# Band gaps of crystals with the spinel structure

Table entries give the band gaps for 8 crystals with the spinel structure. These values come from WC calculations carried out in FLEUR. The crystal structures had been relaxed with PBEsol before these calculations. The column of mean atomic masses is derived from the formula, not from the calculations.

| crystal | band gap (eV) | mean atomic mass (u) |
|---|---|---|
| Ni2CuO4 | 0.00 | 34.99 |
| Ge2SiN4 | 1.64 | 32.77 |
| ZnIn2O4 | 1.27 | 51.29 |
| Sc2ZnO4 | 3.02 | 31.33 |
| Co2NiS4 | 0.00 | 43.54 |
| MnGa2O4 | 0.37 | 36.91 |
| Mg2SiO4 | 4.95 | 20.10 |
| GeNi2O4 | 0.65 | 36.29 |

A larger band gap usually goes together with a lower mean atomic mass in this table. ZnIn2O4 and Ni2CuO4 run against this tendency. ZnIn2O4 has the larger band gap (1.27 eV against 0.00 eV), yet its mean atomic mass is higher (51.29 u against 34.99 u). Among the 3 entries that contain nickel, the mean band gap is 0.22 eV. Among the other entries, it is 2.25 eV.

The band gaps obtained with WC usually fall below the measured ones.